Distance to the site's neighbours and change in volume per atom for point defects in crystals that contain selenium

This table collects 8 point defects in crystals that contain selenium together with their distance to the site's neighbours and change in volume per atom. The values come from calculations with r2SCAN, run in VASP.

```
crystal,crystal structure,defect,mean distance to neighbours (Å),change in volume (%)
SnSe,rock salt,6.25% Bi,3.01,0.4
Sn2Pb2SeS3,R3m,"As-doped, cell of 32 atoms",2.89,-1.3
Mg2Cd4Se3S3,P-3m1,8.33% Ag,2.80,-0.4
Zn3TeSeS,P3m1,"Br-doped, cell of 36 atoms",2.70,1.9
MgHgTeSe,P3m1,25% Al,2.61,0.7
GaCuSe2,I-42d,25% Si,2.46,0.9
Cd4TeSe3,Pmm2,12.5% Al,2.45,-0.9
Ir2Se3,Pbcn,12.5% Co,2.44,-1.4
```

The change in volume per atom does not follow the distance to the site's neighbours in any clear way for these crystals. The crystals that contain sulfur, 3 in all, have a mean distance to the site's neighbours of 2.80 Å, while the other crystals have a mean of 2.59 Å. GaCuSe2 with 25% Si and Cd4TeSe3 with 12.5% Al are close in distance to the site's neighbours, 2.46 Å against 2.45 Å, yet they differ clearly in change in volume per atom, 0.9 % against −0.9 %.